# Calculated shear modulus and elastic constant C11 of crystals that contain oxygen

The following table holds 12 crystals that contain oxygen. For each of them the shear modulus and elastic constant C11 were calculated with PET-OMAD-S, and the program used was UPET.

| crystal | shear modulus (GPa) | C11 (GPa) |
|---|---|---|
| ReO3 (ReO3 type) | 132.9 | 642.0 |
| CaTiO3 (cubic perovskite) | 107.0 | 355.0 |
| SrHfO3 (cubic perovskite) | 99.2 | 355.2 |
| NaMo3O9 (P6/mmm) | 92.7 | 326.9 |
| HfPbO3 (cubic perovskite) | 87.4 | 342.9 |
| Ba3Mo2O7 (I4/mmm) | 64.1 | 255.3 |
| YAsO4 (I4_1/a) | 63.4 | 251.6 |
| ZrTiO4 (I4_1/amd) | 55.0 | 328.1 |
| YVO4 (I4_1/amd) | 49.5 | 238.7 |
| LiRhO2 (R-3m) | 48.1 | 245.0 |
| CdSnO3 (R-3) | 41.2 | 248.0 |
| LuBO3 (R-3c) | 31.0 | 183.7 |

Of all the crystals in the table, ReO3 has the highest elastic constant C11, 642.0 GPa, and LuBO3 the lowest, 183.7 GPa. If we compare two crystals, the one with the higher shear modulus will in most cases also have the higher elastic constant C11. Ba3Mo2O7 and ZrTiO4 go against this. Although Ba3Mo2O7 has the higher shear modulus of the two (64.1 GPa and 55.0 GPa), its elastic constant C11 of 255.3 GPa is lower than the 328.1 GPa of ZrTiO4.